### Results for point defects in crystals that contain silicon: gap between filled and empty levels and defect formation energy

We calculated gap between filled and empty levels and defect formation energy for 12 point defects in crystals that contain silicon with PBE in ABINIT, and the results are collected in the table below.

| crystal | crystal structure | defect | gap between filled and empty levels (eV) | defect formation energy (eV) |
|---|---|---|---|---|
| ZrHfSi2O8 | I-4m2 | Zr-on-Si antisite (site 1 of 2), cell of 36 atoms | 4.7 | 1.306 |
| Si3GeO8 | Cmmm | Ge-on-Si antisite (site 2 of 2), cell of 24 atoms | 3.3 | 3.108 |
| Zr2SiGeO8 | I-4 | Si-on-Zr antisite (site 2 of 2), cell of 24 atoms | 2.8 | 5.427 |
| SiGeN2O | Cm | Si interstitial, cell of 31 atoms | 1.3 | 3.324 |
| Si5SnC6 | P3m1 | C-on-Si antisite (site 4 of 5), cell of 36 atoms | 0.6 | 4.024 |
| Si | I4_1/amd | O interstitial, +1% biaxial strain in the (001) plane, cell of 33 atoms | 0.5 | −2.463 |
| Si5Ge6Sn | Cm | Sn-on-Si antisite (site 4 of 5), cell of 36 atoms | 0.3 | 0.175 |
| Si5GeN8 | I-4 | H interstitial, cell of 29 atoms | 0.0 | 2.738 |
| ZrPtSi | Pnma | Si vacancy, cell of 23 atoms | 0.0 | 2.932 |
| In2SiGeO7 | Cm | Cu interstitial, cell of 34 atoms | 0.0 | 2.860 |
| OsSi | P2_13 | Os-on-Si antisite, cell of 32 atoms | 0.0 | 4.011 |
| Si7Ge3 | Cm | H interstitial, cell of 31 atoms | 0.0 | 1.534 |

If we split the table, the 5 crystals that contain oxygen come to 2.4 eV on average for gap between filled and empty levels, and the remaining ones to 0.2 eV. There is no obvious pattern connecting gap between filled and empty levels with defect formation energy in the table. All defects here are neutral. Energies refer to atoms exchanged with the pure elements.